This table holds calculated band gaps for 11 crystals of space group Cm that contain nitrogen. The calculations used LDA as implemented in CP2K 2026.2. The crystal structures were relaxed beforehand with PBEsol. Unlike the other columns, the mean atomic mass follows directly from the formula.

```
crystal     band gap (eV)  mean atomic mass (u)
Al2In2AsN3          0.000                    50
YSc2AlN4            0.252                    33
Al7BN8              4.194                    19
CrMoN2              0.000                    44
Y2Al3BN6            2.062                    29
YSc5GaN7            0.184                    34
Sc3GaIn2N6          1.996                    43
Ga3AlN4             2.407                    37
GaPN2O              3.623                    29
YScN2               0.000                    40
ScAlN2              1.622                    25
```

A higher mean atomic mass mostly goes with a smaller band gap in this table. Sc3GaIn2N6 has a higher mean atomic mass than YSc5GaN7 (43 u against 34 u). Its band gap is nevertheless larger: 1.996 eV against 0.184 eV. Likewise, Ga3AlN4 has a higher mean atomic mass than ScAlN2 (37 u, 25 u), and still its band gap of 2.407 eV is larger than the 1.622 eV found for ScAlN2. Averaged over the 4 crystals that contain yttrium, the band gap is 0.624 eV. Averaged over the others, it is 1.977 eV. As usual for LDA, the calculated band gaps are likely smaller than measured ones. The results do not establish that every crystal can be made. Some of them exist only on paper.